## Computed work function, surface energy and mean nearest-neighbour distance for films with (10-11) faces

The table below gives work function, surface energy and mean nearest-neighbour distance for 7 films with (10-11) faces. All values were obtained from LDA calculations carried out in CP2K 2026.2.

```json
[
  {"crystal": "B6P(10-11)", "crystal structure": "R-3m", "film": "9.5 Å", "work function (eV)": 5.93, "surface energy (J/m²)": 3.68, "mean nearest-neighbour distance (Å)": 1.7385},
  {"crystal": "GeSb2Te2Se2(10-11)", "crystal structure": "R-3m", "film": "3.5 Å", "work function (eV)": 4.99, "surface energy (J/m²)": 0.52, "mean nearest-neighbour distance (Å)": 2.7356},
  {"crystal": "GeSb2Te4(10-11)", "crystal structure": "R-3m", "film": "3.8 Å", "work function (eV)": 5.11, "surface energy (J/m²)": 0.52, "mean nearest-neighbour distance (Å)": 2.8792},
  {"crystal": "Te(10-11)", "crystal structure": "P3_121", "film": "9.5 Å", "work function (eV)": 4.68, "surface energy (J/m²)": 0.31, "mean nearest-neighbour distance (Å)": 2.9067},
  {"crystal": "Mg3Cd(10-11)", "crystal structure": "P6_3/mmc", "film": "3.7 Å", "work function (eV)": 3.62, "surface energy (J/m²)": 0.88, "mean nearest-neighbour distance (Å)": 2.9538},
  {"crystal": "Zr(10-11)", "crystal structure": "hcp", "film": "12.1 Å", "work function (eV)": 4.30, "surface energy (J/m²)": 1.82, "mean nearest-neighbour distance (Å)": 3.0203},
  {"crystal": "Y(10-11)", "crystal structure": "hcp", "film": "8.2 Å", "work function (eV)": 3.42, "surface energy (J/m²)": 1.18, "mean nearest-neighbour distance (Å)": 3.3464}
]
```

Of all entries, B6P(10-11) shows the largest work function and Y(10-11) the smallest, at 5.93 eV and 3.42 eV respectively. As a rule, though not without exceptions, the crystals with the larger work functions show the smaller mean nearest-neighbour distances. An example that departs from the trend is GeSb2Te4(10-11). Its work function of 5.11 eV lies above the 4.99 eV of GeSb2Te2Se2(10-11), yet its mean nearest-neighbour distance is larger: 2.8792 Å against 2.7356 Å.